## On the work function and mean nearest-neighbour distance of single layers

The table lists the work function and mean nearest-neighbour distance of 9 single layers, calculated with PBEsol in SIESTA.

| crystal | work function (eV) | mean nearest-neighbour distance (Å) |
|---|---|---|
| TiPbPBr | 3.836 | 2.547 |
| HfPbPBr | 3.890 | 2.641 |
| ZrPbPBr | 4.060 | 2.661 |
| Si | 4.542 | 2.262 |
| ZrHfTe2Se2 | 4.924 | 2.734 |
| Hf2TiSe6 | 5.336 | 2.607 |
| VSnSe4 | 5.560 | 2.550 |
| Hf2Sn2Te4Se3S | 5.566 | 2.704 |
| TiSnSe4 | 5.776 | 2.603 |

For work function, the extremes were TiSnSe4 at 5.776 eV and TiPbPBr at 3.836 eV. Across the table, the work function gave no clear indication of the mean nearest-neighbour distance. Averaged over the 3 crystals that contain lead, the work function was 3.929 eV, compared with 5.284 eV for the others.